This table records the mean nearest-neighbour distance, density and formation energy calculated for 15 crystals of space group P6_3/mmc. SIESTA was used with WC throughout. The column of mean atomic mass was derived from the formulas alone.

| crystal | mean nearest-neighbour distance (Å) | density (g/cm³) | mean atomic mass (u) | formation energy (eV/atom) |
|---|---|---|---|---|
| CsBr | 3.50 | 3.1 | 106.41 | -2.0672 |
| RbO | 2.21 | 4.1 | 50.73 | -1.1541 |
| LiLaO2 | 1.96 | 4.2 | 44.46 | -2.8999 |
| Li2MgPb | 2.86 | 4.5 | 61.35 | -0.2461 |
| VZn3N3 | 1.88 | 5.8 | 41.30 | -0.4932 |
| NaAgAs | 2.81 | 5.9 | 68.59 | -0.1615 |
| SrCuSb | 2.86 | 6.0 | 90.98 | -0.7190 |
| RbBiTe2 | 3.27 | 6.0 | 137.41 | -0.6574 |
| MgHfSi | 2.72 | 7.3 | 76.96 | -0.1928 |
| TiMoN2 | 2.14 | 7.3 | 42.96 | -1.3827 |
| ScHfSi | 2.76 | 7.7 | 83.84 | -0.5616 |
| HfTiSi | 2.67 | 8.6 | 84.81 | -0.6155 |
| InCu2 | 2.57 | 9.1 | 80.64 | 0.0994 |
| Cu3Sn | 2.59 | 9.2 | 77.34 | -0.0084 |
| InAu2 | 2.78 | 15.1 | 169.59 | -0.1010 |

- Crystals with a higher mean atomic mass mostly had a larger mean nearest-neighbour distance as well.
- One counterexample was HfTiSi, whose mean atomic mass of 84.81 u was higher than that of Li2MgPb, at 61.35 u. Its mean nearest-neighbour distance, 2.67 Å, was nevertheless smaller than the 2.86 Å found for Li2MgPb.
- The calculated mean nearest-neighbour distance was largest for CsBr (3.50 Å) and smallest for VZn3N3 (1.88 Å).